Density of states near the Fermi level, work function, mean nearest-neighbour distance and layer spacing of sheets that contain titanium

We calculated density of states near the Fermi level, work function, mean nearest-neighbour distance and layer spacing for 8 sheets that contain titanium. All values come from LDA calculations carried out in CP2K.

```
crystal                    form  DOS within 0.2 eV of the Fermi level (states/eV per atom)  work function (eV)  mean nearest-neighbour distance (Å)  layer spacing (Å)
Ti2Te2C                3 layers                                                      0.948               4.627                                2.346              6.447
ZrTiBr2    parallel, Br over Ti                                                      0.590               4.329                                2.652              9.208
ZrTiPTe2               2 layers                                                      0.449               5.287                                2.623              9.486
TiTe2                  2 layers                                                      0.445               5.116                                2.728              6.494
TiTeSe     parallel, Se over Te                                                      0.409               5.069                                2.580              6.921
TiSe2                  4 layers                                                      0.308               5.469                                2.515              5.890
TiSnSe2S2              2 layers                                                      0.247               6.004                                2.477              5.799
TiS2                   5 layers                                                      0.210               5.925                                2.382              5.452
```

Crystals with a larger mean nearest-neighbour distance tend to have a larger layer spacing as well, though not in every case. A departure from this pattern is seen for TiTe2 and ZrTiPTe2. Their mean nearest-neighbour distances are 2.728 Å and 2.623 Å, so TiTe2 has the larger mean nearest-neighbour distance, but the layer spacings are 6.494 Å and 9.486 Å, so the layer spacing of TiTe2 is smaller.